## Calculated electron affinity, band gap and ionisation energy of films that contain gallium

The table lists electron affinity, band gap and ionisation energy for 15 films that contain gallium, calculated with optB88-vdW in SIESTA 5.4.2. All crystal structures had first been relaxed with PBE.

| crystal | crystal structure | film | electron affinity (eV) | band gap (eV) | ionisation energy (eV) |
|---|---|---|---|---|---|
| LiGaS2(110) | I-42d | 8.0 Å | 3.6 | 2.77 | 6.4 |
| GaN(10-10) | wurtzite | 11.2 Å | 4.4 | 1.45 | 5.8 |
| LiGaSe2(11-20) | R3m | 10.1 Å | 4.7 | 1.00 | 5.7 |
| Al2Ga3P5(11-20) | R3m | 7.8 Å | 4.2 | 1.38 | 5.6 |
| AlGaInP3(010) | Imm2 | 4.0 Å | 3.8 | 1.72 | 5.6 |
| Al2GaP3(010) | Cc | 5.8 Å | 5.1 | 0.46 | 5.5 |
| AlGa2As3(010) | Imm2 | 6.1 Å | 4.9 | 0.46 | 5.4 |
| GaInAs2(11-20) | P3m1 | 8.4 Å | 4.1 | 1.13 | 5.2 |
| AlGa2SbAs2(11-20) | P3m1 | 6.3 Å | 4.7 | 0.40 | 5.0 |
| Ga2SbAs(11-20) | R3m | 8.5 Å | 4.0 | 0.79 | 4.8 |
| ScAlGaN3(010) | Imm2 | 8.8 Å | 2.7 | 1.96 | 4.7 |
| AlGa2As2N(010) | Imm2 | 3.8 Å | 3.7 | 0.85 | 4.6 |
| NaGaSe2(101) | I4/mcm | 4.9 Å | 2.4 | 2.13 | 4.5 |
| BaLaGaO4(100) | I4mm | 9.9 Å | 2.4 | 1.96 | 4.4 |
| BaGa2As2(010) | P2_1/c | 20.2 Å | 3.6 | 0.67 | 4.2 |

A larger electron affinity tends to go with a smaller band gap. GaN(10-10) and BaGa2As2(010) break the pattern. The electron affinity of GaN(10-10) is larger (4.4 eV against 3.6 eV), but its band gap is larger (1.45 eV against 0.67 eV).